**Maximum atomic spin moments for a set of crystals of space group R-3m**

PBEsol calculations in the unnamed code gave the maximum atomic spin moments listed here for 20 crystals of space group R-3m. No calculation is needed for the mean atomic mass: the formula gives it.

| crystal | mean atomic mass (u) | max. spin moment of an atom (μB) |
|---|---|---|
| MgFeO2 | 28.04 | 3.39 |
| MnFe2CoNi12 | 58.12 | 3.05 |
| MnFe2Ni12Pt | 66.63 | 2.95 |
| MnFe2Ni12Pd | 61.09 | 2.92 |
| FeCo2Pd4 | 85.63 | 2.90 |
| FeCo2Au4 | 137.37 | 2.85 |
| FeCoNi6 | 58.37 | 2.77 |
| FePt | 125.46 | 2.48 |
| TiCrN2 | 31.97 | 1.89 |
| AlCoAg2 | 75.41 | 1.82 |
| Co2NiPd | 70.74 | 1.75 |
| Co3Cu3Sn2 | 75.61 | 1.57 |
| MgNiO2 | 28.75 | 1.53 |
| HfCr4C5 | 44.65 | 1.20 |
| MnW | 119.39 | 1.14 |
| Ti2Co3Pt3 | 107.22 | 1.08 |
| CoRu | 80.00 | 1.01 |
| Ni4Pd | 68.24 | 0.72 |
| Co3IrW2 | 122.78 | 0.68 |
| Zr2V3N5 | 40.53 | 0.00 |

- The maximum atomic spin moment ranges from 0.00 μB for Zr2V3N5 to 3.39 μB for MgFeO2.
- Sorting by maximum atomic spin moment gives no clear order in mean atomic mass.
- The maximum atomic spin moment hardly separates FeCo2Pd4 (2.90 μB) from FeCo2Au4 (2.85 μB), but the mean atomic mass does: 85.63 u against 137.37 u.